# Work function and surface energy for a set of films that contain bismuth

This table contains 7 films that contain bismuth together with their work function and surface energy, each calculated with PBE as implemented in Quantum ESPRESSO 7.5.

```
crystal          crystal structure   film  work function (eV)  surface energy (J/m²)
PbBi(110)                   P4/mmm  7.5 Å                3.91                  0.353
SnPbBi2(11-20)                P3m1  5.1 Å                4.02                  0.277
Ba2InBi(010)                  Amm2  5.3 Å                2.44                  0.545
MgZr2TiBi2(100)               Immm  8.3 Å                3.84                  0.897
SrLaBi(100)                 I4/mmm  7.3 Å                2.84                  0.626
GaNi2Bi(100)                Pmn2_1  6.1 Å                4.41                  0.933
BiSbTe3(100)                  Immm  4.6 Å                3.72                  0.136
```

Within this table, the work function cannot be inferred from the surface energy. The two show no clear trend. With 4.41 eV, the work function of GaNi2Bi(100) is the largest in the set. With 2.44 eV, that of Ba2InBi(010) is the smallest.